I calculated the volume per atom, density and density of states near the Fermi level of 8 crystals that contain zirconium with PBE. The program used was VASP. The results are collected in the table. The mean atomic mass column was not calculated. It comes from the formula of each crystal.

| crystal | structure | mean atomic mass (u) | volume per atom (Å³) | density (g/cm³) | DOS within 0.2 eV of the Fermi level (states/eV per atom) |
|---|---|---|---|---|---|
| ZrTiW2Si4 | Pm | 77.39 | 15.2 | 8.4 | 0.67 |
| CsZr2P2 | I4/mmm | 75.46 | 31.2 | 4.0 | 0.51 |
| ZrNb2N3 | P-3m1 | 53.18 | 11.1 | 7.9 | 0.43 |
| ZrAlN | P31m | 44.07 | 13.7 | 5.3 | 0.42 |
| ZrGeN2 | P4/mmm | 47.97 | 12.2 | 6.5 | 0.39 |
| ZrTiSi2 | Pmc2_1 | 48.82 | 16.5 | 4.9 | 0.31 |
| ZrRuPb2O6 | P4/mmm | 70.27 | 13.7 | 8.5 | 0.30 |
| ZrTiSi4 | Amm2 | 41.91 | 15.6 | 4.5 | 0.24 |

- The density of states near the Fermi level ranges from 0.24 states/eV per atom for ZrTiSi4 to 0.67 states/eV per atom for ZrTiW2Si4.
- The density of states near the Fermi level and the mean atomic mass seem to rise together. There may be exceptions to this.
- One exception can be seen when ZrAlN is compared with ZrRuPb2O6. ZrAlN has the higher density of states near the Fermi level, 0.42 states/eV per atom against 0.30 states/eV per atom. But its mean atomic mass is lower, 44.07 u against 70.27 u.

PBE usually gives volumes slightly larger than measured. So the densities come out slightly too low.